### Results for crystals of three elements: density, volume per atom and formation energy

For 8 crystals of three elements I computed the density, volume per atom and formation energy with SevenNet-0 in SevenNet. The table gives the results. I list the mean atomic mass for reference. It comes from the formula, not from the calculations.

\begin{tabular}{lrrrr}
\hline
crystal & mean atomic mass (u) & density (g/cm³) & volume per atom (Å³) & formation energy (eV/atom) \\
\hline
InAlN2 (Pmn2\_1) & 42 & 5.4 & 13.1 & -0.6253 \\
Ti3Al5Co4 (Pm) & 43 & 5.3 & 13.5 & -0.4741 \\
SrSnO3 (R-3c) & 51 & 6.1 & 13.8 & -2.2584 \\
ScBiO3 (R3c) & 60 & 7.1 & 14.1 & -2.4222 \\
Sc2CO (P-6m2) & 29 & 3.4 & 14.5 & -1.7690 \\
NbAl2Ru (I-4m2) & 62 & 6.6 & 15.5 & -0.4785 \\
CaPd2As2 (I4/mmm) & 81 & 6.8 & 19.5 & -0.7491 \\
SiGe4Sn3 (R3) & 84 & 5.5 & 25.5 & 0.1458 \\
\hline
\end{tabular}

The density ranges from 3.4 g/cm³ for Sc2CO to 7.1 g/cm³ for ScBiO3. Broadly, the density rises with the mean atomic mass across the table, though not in every case. An exception to this tendency: SiGe4Sn3 has a mean atomic mass of 84 u, above the 60 u of ScBiO3, but its density (5.5 g/cm³) is lower than that of ScBiO3 (7.1 g/cm³). I find SiGe4Sn3 less dense than ScBiO3, although its atoms are heavier. The explanation is the volume per atom, which is 25.5 Å³ for SiGe4Sn3 and 14.1 Å³ for ScBiO3.